The table below lists the density of states near the Fermi level and Fermi velocity of 14 crystals of space group P4/mmm that contain platinum, all calculated with PBEsol in Quantum ESPRESSO 7.5.

```
crystal   DOS within 0.2 eV of the Fermi level (states/eV per atom)  mean Fermi velocity (×10⁵ m/s)
Ti2ZnPt                                                        0.98                             2.9
ZnNiPt2                                                        1.00                             3.4
TiAl2Pt                                                        0.36                             3.7
CuPt                                                           0.91                             4.0
PtW                                                            0.72                             4.8
InPt2Ir                                                        0.71                             4.8
FePt                                                           0.64                             5.2
Ga2NiPt                                                        0.46                             6.4
Cu3Pt                                                          0.34                             8.0
Al2Pt                                                          0.42                             8.0
CuPtTe2                                                        0.58                             8.5
Hg2Pt                                                          0.33                             9.2
ZnPtTeSe                                                       0.34                             9.5
PtPbTeSe                                                       0.41                             9.6
```

No crystal in the table exceeds ZnNiPt2 in density of states near the Fermi level, which reaches 1.00 states/eV per atom there, and none falls below Hg2Pt, at 0.33 states/eV per atom. There is an inverse tendency here: a higher Fermi velocity usually comes with a lower density of states near the Fermi level. FePt does not fit this tendency: its Fermi velocity is higher than that of TiAl2Pt (5.2 ×10⁵ m/s against 3.7 ×10⁵ m/s), yet its density of states near the Fermi level is higher (0.64 states/eV per atom against 0.36 states/eV per atom). A second exception concerns PtPbTeSe and Cu3Pt. PtPbTeSe has the higher Fermi velocity, 9.6 ×10⁵ m/s against 8.0 ×10⁵ m/s, yet its density of states near the Fermi level is higher than that of Cu3Pt, 0.41 states/eV per atom against 0.34 states/eV per atom. The mean density of states near the Fermi level is 0.77 states/eV per atom for the 3 crystals that contain zinc and 0.53 states/eV per atom for all the others.